This table gives calculated values of the band gap, formation energy and maximum zone-centre phonon frequency without LO shift for 12 crystals of four elements. The calculations used rVV10 as implemented in the unnamed plane-wave code.

```json
[
  {"crystal": "GaB3As2N2", "structure": "Pmm2", "band gap (eV)": 0.20, "formation energy (eV/atom)": 0.144, "max. phonon at Γ, no LO shift (cm⁻¹)": 1378},
  {"crystal": "PdPtS4O10", "structure": "P-1", "band gap (eV)": 0.51, "formation energy (eV/atom)": -0.941, "max. phonon at Γ, no LO shift (cm⁻¹)": 989},
  {"crystal": "H4C9N2O", "structure": "C2/m", "band gap (eV)": 1.41, "formation energy (eV/atom)": -0.109, "max. phonon at Γ, no LO shift (cm⁻¹)": 3099},
  {"crystal": "GePbI2Br2", "structure": "P2/m", "band gap (eV)": 1.76, "formation energy (eV/atom)": -0.924, "max. phonon at Γ, no LO shift (cm⁻¹)": 150},
  {"crystal": "ZnSiGe2O5", "structure": "P3m1", "band gap (eV)": 0.00, "formation energy (eV/atom)": -1.409, "max. phonon at Γ, no LO shift (cm⁻¹)": 685},
  {"crystal": "GaHgSeS", "structure": "P-6m2", "band gap (eV)": 0.00, "formation energy (eV/atom)": -0.229, "max. phonon at Γ, no LO shift (cm⁻¹)": 252},
  {"crystal": "ZrNbTe2S2", "structure": "P-6m2", "band gap (eV)": 0.00, "formation energy (eV/atom)": -0.834, "max. phonon at Γ, no LO shift (cm⁻¹)": 350},
  {"crystal": "ScGe2SbSe5", "structure": "P3m1", "band gap (eV)": 0.61, "formation energy (eV/atom)": -0.639, "max. phonon at Γ, no LO shift (cm⁻¹)": 250},
  {"crystal": "SnPbTeSe", "structure": "R3m", "band gap (eV)": 0.22, "formation energy (eV/atom)": -0.434, "max. phonon at Γ, no LO shift (cm⁻¹)": 120},
  {"crystal": "NbPt3Se4S4", "structure": "P2/m", "band gap (eV)": 0.00, "formation energy (eV/atom)": -0.454, "max. phonon at Γ, no LO shift (cm⁻¹)": 321},
  {"crystal": "Ba2TaBiO6", "structure": "Pmm2", "band gap (eV)": 1.89, "formation energy (eV/atom)": -2.644, "max. phonon at Γ, no LO shift (cm⁻¹)": 749},
  {"crystal": "Ga3BiTe2Se4", "structure": "Cm", "band gap (eV)": 0.00, "formation energy (eV/atom)": -0.342, "max. phonon at Γ, no LO shift (cm⁻¹)": 258}
]
```

No consistent pattern links the band gap to the maximum zone-centre phonon frequency without LO shift in these data. Of the crystals listed, 4 contain oxygen. Their mean maximum zone-centre phonon frequency without LO shift is 1380 cm⁻¹, while that of the others is 385 cm⁻¹. Among these crystals, the maximum zone-centre phonon frequency without LO shift is highest for H4C9N2O and lowest for SnPbTeSe, at 3099 cm⁻¹ and 120 cm⁻¹ respectively. Some of the crystals considered here exist only on paper, and calculations like these do not show whether all of them can be made.